For 8 crystals of four elements we calculated the refractive index, effective hole mass and volume per atom with PBE, using VASP, and collected the results in the table below. Densities from PBE are usually slightly too low, because the volumes it gives are slightly larger than measured.

| crystal | long-wavelength refractive index | hole mass (mₑ) | volume per atom (Å³) |
|---|---|---|---|
| Mg2TiSiO6 (R3) | 2.01 | 1.666 | 9.74 |
| AlBPN (P3m1) | 2.71 | 0.396 | 11.62 |
| TaCu3SeS3 (R3m) | 2.49 | 0.781 | 21.95 |
| AlGaIn2O6 (P-6m2) | 2.07 | 1.918 | 11.63 |
| NbCu3SeS3 (R3m) | 2.56 | 0.765 | 21.79 |
| Ba3SrCl4F4 (I4mm) | 1.71 | 1.798 | 23.10 |
| MgTi2PbO6 (I4mm) | 2.23 | 0.848 | 13.74 |
| SrTi2SnO6 (P4mm) | 2.42 | 0.689 | 13.41 |

The effective hole mass and the refractive index mostly move in opposite directions: a larger effective hole mass usually comes with a lower refractive index. TaCu3SeS3 and SrTi2SnO6 are an example where the tendency fails: the effective hole mass of TaCu3SeS3 is larger (0.781 mₑ against 0.689 mₑ), and still its refractive index, 2.49, is higher than the 2.42 found for SrTi2SnO6. AlBPN has the highest refractive index in the table, at 2.71. The lowest refractive index belongs to Ba3SrCl4F4, at 1.71.